For 14 films with (11-20) faces that contain oxygen we ran HSE06@PBE calculations in GPAW 26.7.0. The table shows the resulting electron affinity and band gap. Structure relaxation was done beforehand, using PBEsol.

```
crystal          crystal structure                    film  electron affinity (eV)  band gap (eV)
NaYSO(11-20)                  P3m1                   4.2 Å                    1.95           3.80
SrBiSbO6(11-20)               P312                  10.9 Å                    5.63           2.77
Y2O3(11-20)                  P-3m1                   3.6 Å                    1.51           4.25
AlGaO3(11-20)                  R-3                   4.9 Å                    4.32           3.81
MgZnO2(11-20)                 R-3m                   9.0 Å                    3.33           2.88
ZnCdO2(11-20)                    –  8 Å, Cd at the surface                    4.94           2.11
AlBiO3(11-20)                  R3c                  10.7 Å                    3.46           3.30
La2SO2(11-20)                P-3m1                   8.0 Å                    1.13           3.77
Y2SO2(11-20)                 P-3m1                   3.8 Å                    1.86           3.86
Zn3CdO4(11-20)                P3m1                   4.9 Å                    4.39           2.88
LiTaO3(11-20)                  R3c                   7.7 Å                    3.25           4.94
YAlO3(11-20)                  P3m1                   8.3 Å                    1.58           4.35
BeO(11-20)                wurtzite                   6.7 Å                    1.10           7.47
LaLuY2O6(11-20)               P3m1                   5.5 Å                    1.24           4.06
```

- The band gap ranges from 2.11 eV for ZnCdO2(11-20) up to 7.47 eV for BeO(11-20).
- Crystals with a larger band gap tend to have a smaller electron affinity, though not in every case.
- Compare LiTaO3(11-20) with La2SO2(11-20): LiTaO3(11-20) has a larger band gap (4.94 eV versus 3.77 eV), and still its electron affinity of 3.25 eV is larger than the 1.13 eV of La2SO2(11-20).
- Crystals that contain zinc (3 of them) have a mean band gap of 2.62 eV, whereas the other crystals average 4.22 eV.
- NaYSO(11-20) and AlGaO3(11-20) almost match in band gap, at 3.80 eV and 3.81 eV, but differ clearly in electron affinity, at 1.95 eV and 4.32 eV.